Calculated maximum atomic spin moment and density of states near the Fermi level of crystals of three elements

The maximum atomic spin moment and density of states near the Fermi level of 9 crystals of three elements were computed with r2SCAN in the unnamed plane-wave code. The table collects the results. Before these calculations, the structures were relaxed with PBE. Unlike the other columns, the mean atomic mass comes from the formula, not from the calculations.

```
crystal    structure  max. spin moment of an atom (μB)  DOS within 0.2 eV of the Fermi level (states/eV per atom)  mean atomic mass (u)
VCrO3            R3c                             2.283                                                        0.3                    30
Al2CoNi       P4/mmm                             0.805                                                        0.3                    43
FeCo3B2         Fmm2                             2.641                                                        0.4                    42
TiVO4           Cmmm                             0.845                                                        0.4                    27
FeMoAs2       Pmn2_1                             2.419                                                        0.5                    75
Fe7NiN2       P4/mmm                             3.081                                                        0.6                    48
Fe2Co3Ni2       I4mm                             2.905                                                        0.8                    58
FeNi4Pt2        R-3m                             3.164                                                        1.0                    97
Eu3CoO4        Pm-3m                             6.470                                                        1.2                    72
```

There is a tendency for the maximum atomic spin moment to increase with the density of states near the Fermi level. The tendency does not hold for TiVO4 and VCrO3. Although the density of states near the Fermi level of TiVO4 is higher (0.4 states/eV per atom against 0.3 states/eV per atom), its maximum atomic spin moment is smaller (0.845 μB against 2.283 μB). Eu3CoO4 has the largest maximum atomic spin moment, at 6.470 μB, and Al2CoNi the smallest, at 0.805 μB.